# Band gaps for a set of crystals of space group Pmm2

We calculate the band gaps of 8 crystals of space group Pmm2. We use r2SCAN+rVV10 and run the calculations in the unnamed plane-wave code. The table below shows the results. All structures are first relaxed with PBEsol. Only then do we compute the values. No calculation gives the mean atomic mass. We take it from the formula.

| crystal | mean atomic mass (u) | band gap (eV) |
|---|---|---|
| MnFe3CoNi3 | 57.2 | 0.0 |
| Na4Mn4As3P | 47.3 | 0.0 |
| Na4Co4As3P | 48.6 | 0.0 |
| ZrNb3O8 | 41.5 | 0.0 |
| Zr4TeO7 | 50.4 | 0.3 |
| MgCdTeS | 74.1 | 1.6 |
| MgCdSeS | 61.9 | 2.2 |
| ZrHf3O8 | 62.9 | 5.0 |

Crystals with a larger band gap mostly have a higher mean atomic mass as well. An exception is Zr4TeO7 against MnFe3CoNi3: Zr4TeO7 has the larger band gap of the two (0.3 eV against 0.0 eV), yet its mean atomic mass of 50.4 u is lower than that of MnFe3CoNi3 (57.2 u).